**Results for crystals that contain indium, density of states near the Fermi level, mean nearest-neighbour distance and formation energy**

This table covers 7 crystals that contain indium. For each, the density of states near the Fermi level, mean nearest-neighbour distance and formation energy were computed with LAK. VASP 6.6.1 was used.

```json
[
  {"crystal": "Sr3InO", "structure": "Pm-3m", "DOS within 0.2 eV of the Fermi level (states/eV per atom)": 0.8, "mean nearest-neighbour distance (Å)": 2.8513, "formation energy (eV/atom)": -1.4609},
  {"crystal": "Sc3InO", "structure": "Pm-3m", "DOS within 0.2 eV of the Fermi level (states/eV per atom)": 0.7, "mean nearest-neighbour distance (Å)": 2.4383, "formation energy (eV/atom)": -1.5448},
  {"crystal": "In2TeO2", "structure": "I4/mmm", "DOS within 0.2 eV of the Fermi level (states/eV per atom)": 0.2, "mean nearest-neighbour distance (Å)": 2.4488, "formation energy (eV/atom)": -1.1467},
  {"crystal": "Ca3InO", "structure": "Pm-3m", "DOS within 0.2 eV of the Fermi level (states/eV per atom)": 0.6, "mean nearest-neighbour distance (Å)": 2.6585, "formation energy (eV/atom)": -1.5477},
  {"crystal": "InPt3", "structure": "Cu3Au type", "DOS within 0.2 eV of the Fermi level (states/eV per atom)": 0.8, "mean nearest-neighbour distance (Å)": 2.8857, "formation energy (eV/atom)": -0.4366},
  {"crystal": "InN", "structure": "WC type", "DOS within 0.2 eV of the Fermi level (states/eV per atom)": 0.0, "mean nearest-neighbour distance (Å)": 2.3853, "formation energy (eV/atom)": 0.4347},
  {"crystal": "Ba3InO", "structure": "Pm-3m", "DOS within 0.2 eV of the Fermi level (states/eV per atom)": 1.0, "mean nearest-neighbour distance (Å)": 3.0285, "formation energy (eV/atom)": -1.4022}
]
```

The density of states near the Fermi level ranges from 0.0 states/eV per atom for InN to 1.0 states/eV per atom for Ba3InO. When the crystals are compared, a higher density of states near the Fermi level is usually matched by a larger mean nearest-neighbour distance. Against this tendency, the mean nearest-neighbour distance of Sc3InO (2.4383 Å) is smaller than that of In2TeO2 (2.4488 Å), although Sc3InO has a higher density of states near the Fermi level (0.7 states/eV per atom against 0.2 states/eV per atom). A steady rise in density of states near the Fermi level is seen down the group: Ca3InO 0.6 states/eV per atom, Sr3InO 0.8 states/eV per atom, Ba3InO 1.0 states/eV per atom. Only one element is changed.